Below are 11 crystals of three elements with their minimum direct gaps, calculated with PBE+U using GPAW 26.7.0. The structures come from an earlier relaxation with PBEsol. The mean atomic mass is set by the formula alone, not by the calculations.

```
crystal	structure	mean atomic mass (u)	minimum direct gap (eV)
MnCoO3	R-3	32.37	1.09
Cu2SiO3	Cmc2_1	33.86	1.95
VPO5	P4/n	23.13	2.40
MgCd5O6	P31m	56.86	0.26
LiTaF3	R-3	48.98	0.40
CuBiTe2	Pnma	131.93	0.77
Mg3BeO4	P3m1	18.24	4.06
NbAlO4	I-4m2	30.65	1.88
VGaO4	Cmmm	30.78	0.77
LiVF3	R-3	22.98	4.17
Li2SiO3	Cmc2_1	14.99	5.62
```

The largest minimum direct gap belongs to Li2SiO3 (5.62 eV), the smallest minimum direct gap to MgCd5O6 (0.26 eV). Crystals with a higher mean atomic mass tend to have a smaller minimum direct gap. Cu2SiO3 and VGaO4 go against this. Cu2SiO3 has the higher mean atomic mass (33.86 u against 30.78 u), yet its minimum direct gap is larger (1.95 eV against 0.77 eV). Averaged over the 3 crystals that contain lithium, the minimum direct gap is 3.40 eV. For the others it is 1.65 eV.